**Films with (11-20) faces that contain sulfur: minimum direct gap and electron affinity**

The table below lists the minimum direct gap and electron affinity of 8 films with (11-20) faces that contain sulfur. I calculate all values with PBEsol in Quantum ESPRESSO.

```
crystal            crystal structure                    film  minimum direct gap (eV)  electron affinity (eV)
ScInTeS(11-20)                     –  7 Å, Te at the surface                    0.792                    3.98
Mg2ZnCdS4(11-20)                R-3m                   9.2 Å                    0.832                    4.33
SnPb4Se3S2(11-20)               R-3m                   8.5 Å                    0.884                    3.60
LiNbS3(11-20)                    R-3                  12.3 Å                    1.044                    5.24
ScInSeS(11-20)                     –  7 Å, Se at the surface                    1.228                    3.76
Na3LiS4(11-20)                 P-6m2                   4.3 Å                    1.630                    2.26
NaBiS2(11-20)                   R-3m                   4.0 Å                    2.519                    2.59
BaCa2S3(11-20)                 P-3m1                   4.1 Å                    2.882                    1.81
```

Crystals with a larger electron affinity mostly have a smaller minimum direct gap, though not without exception. Compare LiNbS3(11-20) with ScInTeS(11-20). The electron affinity is 5.24 eV for LiNbS3(11-20) and 3.98 eV for ScInTeS(11-20). The minimum direct gap is 1.044 eV and 0.792 eV. So LiNbS3(11-20) has the larger electron affinity and yet the larger minimum direct gap. ScInTeS(11-20) has the smallest minimum direct gap, 0.792 eV, and BaCa2S3(11-20) the largest, 2.882 eV.